### Maximum atomic spin moment and maximum gap near the Fermi level of point defects in crystals that contain nitrogen

The table lists maximum atomic spin moment and maximum gap near the Fermi level for 9 point defects in crystals that contain nitrogen. All values are calculated with PBE in SIESTA 5.4.2. Geometries come from a relaxation with r2SCAN.

```
crystal   crystal structure                                      defect  max. spin moment of an atom (μB)  max. gap near the Fermi level (eV)
Ga3AlN4                P3m1                Al vacancy, cell of 31 atoms                             0.751                                1.09
Al3InN4               P-43m                  Fe-doped, cell of 32 atoms                             3.820                                1.30
CaCN2                  R-3m                 C vacancy, cell of 51 atoms                             0.743                                2.04
Al5InN6                  Cm                   C-doped, cell of 36 atoms                             0.449                                2.25
Si3Ge3N8                 Pm  Si vacancy (site 1 of 3), cell of 27 atoms                             0.608                                2.28
AlBN2                 P-4m2                  Pb-doped, cell of 32 atoms                             0.173                                2.38
CsCSN                  Pnma                                      25% Sb                             0.710                                2.68
AlN                wurtzite                Al vacancy, cell of 35 atoms                             0.629                                3.35
Si3N4                 I-43d                   B-doped, cell of 28 atoms                             0.100                                3.65
```

Mostly, a crystal with a larger maximum gap near the Fermi level has a smaller maximum atomic spin moment. For CsCSN with 25% Sb the maximum gap near the Fermi level is larger than for C-doped Al5InN6 (2.68 eV, 2.25 eV), but the maximum atomic spin moment is larger (0.710 μB, 0.449 μB). The same holds for the Al vacancy in AlN against Pb-doped AlBN2, where the maximum gap near the Fermi level is larger for the Al vacancy in AlN (3.35 eV against 2.38 eV) while the maximum atomic spin moment is larger (0.629 μB against 0.173 μB).